### Crystals that contain zirconium, calculated density and volume per atom

We calculated density and volume per atom for 6 crystals that contain zirconium with LDA, using CP2K. The table gives the results. Mean atomic masses follow from the chemical formulas and are not results of the calculations.

| crystal | mean atomic mass (u) | density (g/cm³) | volume per atom (Å³) |
|---|---|---|---|
| ZrCr2MoN4 (P-3m1) | 43 | 7.9 | 9.2 |
| ZrTiS4 (P-4m2) | 45 | 4.0 | 18.4 |
| ZrSi (NiAs type) | 60 | 5.0 | 19.6 |
| Zr2CuSb3 (P-4m2) | 102 | 8.0 | 21.1 |
| ZrTiSe4 (P2/c) | 76 | 5.6 | 22.6 |
| Zr2I3Br3 (Pm) | 100 | 5.2 | 32.1 |

Where the mean atomic mass is higher, the volume per atom is mostly larger as well. Zr2CuSb3 departs from this. Its mean atomic mass is higher than that of ZrTiSe4 (102 u against 76 u), yet its volume per atom is smaller (21.1 Å³ against 22.6 Å³).